This table covers density of states near the Fermi level, surface energy and work function for 13 films with (010) faces that contain silicon. The numbers come from calculations. They were run in VASP 6.6.1 with LDA.

```json
[
  {"crystal": "NiPdSi2(010)", "crystal structure": "P2_1/m", "film": "10.1 Å", "DOS within 0.2 eV of the Fermi level (states/eV per atom)": 0.361, "surface energy (J/m²)": 1.9, "work function (eV)": 5.03},
  {"crystal": "Si4GeC(010)", "crystal structure": "Imm2", "film": "3.6 Å", "DOS within 0.2 eV of the Fermi level (states/eV per atom)": 0.368, "surface energy (J/m²)": 1.1, "work function (eV)": 4.85},
  {"crystal": "Ni2SiGe(010)", "crystal structure": "Pmc2_1", "film": "16.8 Å", "DOS within 0.2 eV of the Fermi level (states/eV per atom)": 0.412, "surface energy (J/m²)": 2.4, "work function (eV)": 4.70},
  {"crystal": "Pt2SiGe(010)", "crystal structure": "Pmc2_1", "film": "11.9 Å", "DOS within 0.2 eV of the Fermi level (states/eV per atom)": 0.425, "surface energy (J/m²)": 2.1, "work function (eV)": 4.93},
  {"crystal": "PdPtSi2(010)", "crystal structure": "Pmc2_1", "film": "17.8 Å", "DOS within 0.2 eV of the Fermi level (states/eV per atom)": 0.426, "surface energy (J/m²)": 2.4, "work function (eV)": 5.03},
  {"crystal": "NiPdSiGe(010)", "crystal structure": "Pmc2_1", "film": "5.9 Å", "DOS within 0.2 eV of the Fermi level (states/eV per atom)": 0.540, "surface energy (J/m²)": 1.9, "work function (eV)": 4.56},
  {"crystal": "TiSiGe(010)", "crystal structure": "C2/c", "film": "8.3 Å", "DOS within 0.2 eV of the Fermi level (states/eV per atom)": 0.550, "surface energy (J/m²)": 1.8, "work function (eV)": 4.70},
  {"crystal": "TaSiGe(010)", "crystal structure": "Fdd2", "film": "4.4 Å", "DOS within 0.2 eV of the Fermi level (states/eV per atom)": 0.578, "surface energy (J/m²)": 2.1, "work function (eV)": 4.47},
  {"crystal": "TiSi2(010)", "crystal structure": "Fddd", "film": "6.1 Å", "DOS within 0.2 eV of the Fermi level (states/eV per atom)": 0.621, "surface energy (J/m²)": 2.2, "work function (eV)": 4.92},
  {"crystal": "ZrTiSi2(010)", "crystal structure": "Pmc2_1", "film": "10.2 Å", "DOS within 0.2 eV of the Fermi level (states/eV per atom)": 0.707, "surface energy (J/m²)": 2.6, "work function (eV)": 3.99},
  {"crystal": "HfTiSi2(010)", "crystal structure": "P2_1/m", "film": "3.7 Å", "DOS within 0.2 eV of the Fermi level (states/eV per atom)": 0.745, "surface energy (J/m²)": 2.3, "work function (eV)": 4.40},
  {"crystal": "TiCoNi2Si2(010)", "crystal structure": "Pmc2_1", "film": "13.7 Å", "DOS within 0.2 eV of the Fermi level (states/eV per atom)": 0.833, "surface energy (J/m²)": 2.6, "work function (eV)": 4.31},
  {"crystal": "ScCoSi(010)", "crystal structure": "Pnma", "film": "7.9 Å", "DOS within 0.2 eV of the Fermi level (states/eV per atom)": 0.867, "surface energy (J/m²)": 2.4, "work function (eV)": 4.38}
]
```

The density of states near the Fermi level tends to go against the work function. Crystals whose work function is larger mostly have a density of states near the Fermi level that is lower. Not every pair fits. PdPtSi2(010) has the larger work function, 5.03 eV compared with 4.85 eV for Si4GeC(010). Its density of states near the Fermi level, 0.426 states/eV per atom, is higher than the 0.368 states/eV per atom of Si4GeC(010). A further exception follows. For TiSi2(010), the work function is 4.92 eV. For NiPdSiGe(010), it is 4.56 eV. So TiSi2(010) has the larger work function. But the density of states near the Fermi level of TiSi2(010) is higher, at 0.621 states/eV per atom against 0.540 states/eV per atom for NiPdSiGe(010). Split the table into two groups. The 3 crystals that contain palladium have a mean work function of 4.87 eV. The rest average 4.56 eV.